Calculated with LDA in VASP, the mean nearest-neighbour distance and elastic constant C12 of 9 crystals that contain silver are collected in the table below. The mean atomic mass is not a calculated result but follows from the formula.

```json
[
  {"crystal": "AgAuPd2", "structure": "Heusler", "mean nearest-neighbour distance (Å)": 2.71, "mean atomic mass (u)": 129.4, "C12 (GPa)": 188.2},
  {"crystal": "Ag3Sn", "structure": "Cu3Au type", "mean nearest-neighbour distance (Å)": 2.92, "mean atomic mass (u)": 110.6, "C12 (GPa)": 101.8},
  {"crystal": "CoAgSb2", "structure": "P-3m1", "mean nearest-neighbour distance (Å)": 2.60, "mean atomic mass (u)": 102.6, "C12 (GPa)": 89.9},
  {"crystal": "CaAgAs", "structure": "P6_3/mmc", "mean nearest-neighbour distance (Å)": 2.74, "mean atomic mass (u)": 74.3, "C12 (GPa)": 79.5},
  {"crystal": "Cu5AgCl6", "structure": "P3m1", "mean nearest-neighbour distance (Å)": 2.25, "mean atomic mass (u)": 53.2, "C12 (GPa)": 56.6},
  {"crystal": "AgCl", "structure": "rock salt", "mean nearest-neighbour distance (Å)": 2.68, "mean atomic mass (u)": 71.7, "C12 (GPa)": 55.3},
  {"crystal": "Li2AlAg", "structure": "Heusler", "mean nearest-neighbour distance (Å)": 2.63, "mean atomic mass (u)": 37.2, "C12 (GPa)": 52.1},
  {"crystal": "Li2AgSn", "structure": "Heusler", "mean nearest-neighbour distance (Å)": 2.73, "mean atomic mass (u)": 60.1, "C12 (GPa)": 51.5},
  {"crystal": "AgBr", "structure": "zinc blende", "mean nearest-neighbour distance (Å)": 2.61, "mean atomic mass (u)": 93.9, "C12 (GPa)": 43.9}
]
```

Crystals with a higher elastic constant C12 mostly have a higher mean atomic mass as well. Against the tendency, Cu5AgCl6 has a higher elastic constant C12 than AgBr (56.6 GPa against 43.9 GPa) and still a mean atomic mass that is lower, 53.2 u against 93.9 u. The highest elastic constant C12 in the table belongs to AgAuPd2 (188.2 GPa), the lowest to AgBr (43.9 GPa).